The values in the table are the density of states near the Fermi level, outward shift of the neighbours and defect formation energy of 10 point defects in crystals that contain molybdenum, each calculated with PBE in the unnamed plane-wave code.

```
crystal      crystal structure                                                       defect  DOS within 0.4 eV of the Fermi level (states/eV per atom)  mean outward shift of neighbours (Å)  defect formation energy (eV)
V2Mo8Si3Ge3                 C2  Ge-on-Si antisite (next to 2 Ge and 8 Mo), cell of 32 atoms                                                      0.644                                  0.03                          0.82
W2MoN3                    P3m1                   Mo vacancy (site 2 of 2), cell of 47 atoms                                                      0.615                                  0.04                          1.37
WMo                       Cmmm                                 Mo vacancy, cell of 31 atoms                                                      0.556                                 -0.02                          3.07
WMoN2                     Pmm2                                  W vacancy, cell of 31 atoms                                                      0.462                                  0.07                         -2.17
TaW2Mo2N5                P-6m2                                 Mo vacancy, cell of 39 atoms                                                      0.444                                  0.03                         -0.71
NbMoN2                    P3m1                   Mo vacancy (site 2 of 2), cell of 31 atoms                                                      0.356                                  0.03                          0.76
W2MoSi6                   Fmmm    Si vacancy (next to 3 Mo, 5 Si and 2 W), cell of 26 atoms                                                      0.348                                  0.00                          2.67
W3MoSi8                   Cmmm    Si vacancy (next to 3 Mo, 5 Si and 2 W), cell of 35 atoms                                                      0.299                                 -0.03                          2.53
MoC                    WC type                                  C vacancy, cell of 35 atoms                                                      0.278                                  0.02                          1.65
Al5Mo                     R-3c         Al vacancy (next to 9 Al and 3 Mo), cell of 35 atoms                                                      0.219                                 -0.04                          0.88
```

No crystal in the table exceeded the defect formation energy of the Mo vacancy in WMo, which came to 3.07 eV, and none fell below the -2.17 eV of the W vacancy in WMoN2. Broadly, the crystals with the larger outward shifts of the neighbours were those with the lower defect formation energies. One exception was the Si vacancy in W2MoSi6 compared with the Al vacancy in Al5Mo. Its outward shift of the neighbours was larger, at 0.00 Å versus -0.04 Å, but its defect formation energy, at 2.67 eV, was higher than the 0.88 eV of the Al vacancy in Al5Mo. The comparison of the Mo vacancy in W2MoN3 with the Ge-on-Si antisite in V2Mo8Si3Ge3 turned up a further case. The outward shift of the neighbours of the Mo vacancy in W2MoN3 was larger (0.04 Å versus 0.03 Å), and yet the defect formation energy of the Mo vacancy in W2MoN3 was higher (1.37 eV versus 0.82 eV). For the 4 crystals that contain nitrogen, the average defect formation energy was -0.19 eV. The remaining crystals averaged 1.94 eV.